Results for sulfur vacancies: defect formation energy and maximum shift of a host atom

We look at 12 sulfur vacancies in this table. The defect formation energy and maximum shift of a host atom were calculated with SevenNet-0, using SevenNet 0.13.0.

\begin{tabular}{lrrrr}
\hline
crystal & crystal structure & defect & defect formation energy (eV) & max. shift of a host atom (Å) \\
\hline
LiHS & Pmc2\_1 & S vacancy (site 1 of 2), cell of 23 atoms & 2.3 & 1.4 \\
LiGaS2 & Pna2\_1 & S vacancy (site 2 of 2), cell of 31 atoms & 2.6 & 1.0 \\
MgZn3Hg2S6 & Cm & S vacancy (site 5 of 6), cell of 23 atoms & 1.7 & 0.7 \\
Rb4TeS & R-3m & S vacancy, cell of 23 atoms & 1.9 & 0.4 \\
HfTeS & – & S vacancy, sheet, cell of 35 atoms & 3.3 & 0.4 \\
Li8SeS3 & Pm-3m & S vacancy, cell of 47 atoms & 3.7 & 0.3 \\
CdPbSeS & R3m & S vacancy, cell of 27 atoms & 1.2 & 0.2 \\
Bi2Sb2Te2SeS3 & – & S vacancy (site 1 of 3), sheet, cell of 19 atoms & 1.0 & 0.2 \\
CaSO4 & Cmcm & S vacancy, cell of 35 atoms & 13.8 & 0.2 \\
TaTeS & F-43m & S vacancy, cell of 23 atoms & 2.8 & 0.1 \\
Pb6Te2Se3S & P3m1 & S vacancy, cell of 47 atoms & 1.3 & 0.1 \\
Lu3ScS4 & Pm-3m & S vacancy (next to 6 Lu), cell of 31 atoms & 4.0 & 0.1 \\
\hline
\end{tabular}

The S vacancy in CaSO4 has the highest defect formation energy in the table, at 13.8 eV. The S vacancy in Bi2Sb2Te2SeS3 has the lowest defect formation energy, at 1.0 eV. There is no clear link between the defect formation energy and the maximum shift of a host atom here. We treat the defects as neutral. Atoms added or removed are exchanged with the pure elements, and the energies are given on that basis.